**Calculated volume per atom, band gap and effective electron mass of crystals that contain magnesium**

The following table contains the calculated volume per atom, band gap and effective electron mass for 13 crystals that contain magnesium. All values were obtained with PBE in VASP 6.6.1.

```
crystal     structure  volume per atom (Å³)  band gap (eV)  electron mass (mₑ)
LiMgAlF6        P-31c                10.230          7.567                0.57
Mg3ZnSi4N8         P1                10.767          3.598                0.35
Mg4ZrSiO8        C2/m                11.030          3.127                0.47
MgAl2N2          R-3m                11.469          0.725                0.32
NaLaMgMoO6      F-43m                12.196          1.925                1.00
Mg2SiSnN4          Pc                12.498          2.138                0.26
Mg2ZrHfO6        I4/m                12.548          2.032                0.33
Ca2MgF6         P-3m1                12.779          6.390                0.54
MgPbF4         Pmn2_1                13.717          4.533                1.79
Mg3ZnSe4         Cmmm                20.541          0.430                0.27
BaMgCl2F2          Cm                21.979          5.262                1.05
MgZnSe2          Cmmm                26.534          1.762                0.16
Mg2TeS          P-4m2                28.248          1.665                0.24
```

On the whole, the effective electron mass and the band gap rose together: crystals whose effective electron mass was larger mostly also had a larger band gap. An exception was NaLaMgMoO6, whose effective electron mass of 1.00 mₑ exceeded the 0.35 mₑ of Mg3ZnSi4N8, while its band gap of 1.925 eV was smaller than the 3.598 eV of Mg3ZnSi4N8. Of the crystals in the table, MgPbF4 had the largest effective electron mass (1.79 mₑ) and MgZnSe2 the smallest effective electron mass (0.16 mₑ). It should be kept in mind that PBE tends to give band gaps below the measured values. The calculations say nothing about whether each of these crystals can be prepared. Some have only been proposed in theory.